Here I collect 14 films that contain titanium together with their surface energy and mean nearest-neighbour distance. All values come from my own MACE-MPA-0 calculations in MACE.

```
crystal,crystal structure,film,surface energy (J/m²),mean nearest-neighbour distance (Å)
HfTiO4(010),P2_1/c,9.5 Å,0.808,1.90
Ti4CN(100),C2/m,4.5 Å,1.979,2.11
TiNi3(0001),P6_3/mmc,10.4 Å,1.955,2.50
Ti3NbCN3(010),Cm,6.0 Å,2.668,2.02
TiCoCu2(110),P4mm,6.4 Å,1.588,2.42
TiSiO4(001),P2_1,4.8 Å,1.143,1.65
Ti6NO2(11-20),P-31m,7.7 Å,2.220,2.03
TiN(110),rock salt,5.9 Å,2.617,2.02
CeTiS2(11-20),R-3m,3.7 Å,0.818,2.52
Zr3TiN2(010),Amm2,11.5 Å,1.951,2.16
TiSi2(001),Cmcm,7.2 Å,1.894,2.46
ZrTiSi3Ge(100),C2,4.3 Å,1.312,2.52
TiNbO4(001),P2_1/c,10.2 Å,0.704,1.91
TiTaAl3Co(010),Amm2,5.6 Å,1.821,2.57
```

In this set, the mean nearest-neighbour distance and the surface energy appear to vary independently of each other. The surface energy ranges from 0.704 J/m² for TiNbO4(001) up to 2.668 J/m² for Ti3NbCN3(010).